The table below gives the transverse speed of sound, Poisson's ratio, mean nearest-neighbour distance and longitudinal speed of sound of 6 crystals of space group R-3m, as calculated with PBE in the unnamed code.

```
crystal   transverse speed of sound (km/s)  Poisson's ratio  mean nearest-neighbour distance (Å)  longitudinal speed of sound (km/s)
Ga3In2N5                               3.5           0.2806                               2.1970                                6.37
GeSnN2                                 3.1           0.2921                               2.3207                                5.79
AlRh                                   3.0           0.3261                               2.5865                                5.86
CoO                                    3.3           0.3300                               2.1080                                6.52
Ti2MnB6                                6.5           0.1572                               1.9260                               10.27
MgS2                                   2.9           0.3502                               2.2756                                5.97
```

As a rule, the longitudinal speed of sound and the mean nearest-neighbour distance move in opposite directions in this table, although individual crystals may depart from this. An exception is found in AlRh and GeSnN2. The longitudinal speed of sound of AlRh is higher (5.86 km/s against 5.79 km/s), but its mean nearest-neighbour distance, at 2.5865 Å, is larger than that of GeSnN2, at 2.3207 Å. The values of mean nearest-neighbour distance lie between 1.9260 Å, found for Ti2MnB6, and 2.5865 Å, found for AlRh.